Lattice parameter a and density of states near the Fermi level for crystals of space group P4/mmm that contain tungsten

For this exercise, 7 crystals of space group P4/mmm that contain tungsten were calculated with AM05 in VASP, and the table gives their lattice parameter a and density of states near the Fermi level.

<table>
<tr><th>crystal</th><th>a (Å)</th><th>DOS within 0.2 eV of the Fermi level (states/eV per atom)</th></tr>
<tr><td>Al5RuW2</td><td>3.78</td><td>0.56</td></tr>
<tr><td>Al5PtW2</td><td>3.83</td><td>0.53</td></tr>
<tr><td>ZrWN2</td><td>3.12</td><td>0.51</td></tr>
<tr><td>TiWN2</td><td>3.01</td><td>0.50</td></tr>
<tr><td>HfWN2</td><td>3.10</td><td>0.50</td></tr>
<tr><td>Al5CoW2</td><td>3.73</td><td>0.44</td></tr>
<tr><td>AlCu2W</td><td>2.76</td><td>0.25</td></tr>
</table>

If we order the crystals by lattice parameter a, the density of states near the Fermi level mostly increases along the list as well. Check Al5CoW2 and TiWN2 for yourself. Al5CoW2 has the larger lattice parameter a (3.73 Å, against 3.01 Å for TiWN2), yet its density of states near the Fermi level (0.44 states/eV per atom) is lower than that of TiWN2 (0.50 states/eV per atom). Of the crystals in the table, 4 contain aluminium. Their mean lattice parameter a is 3.52 Å, compared with 3.08 Å for all the others.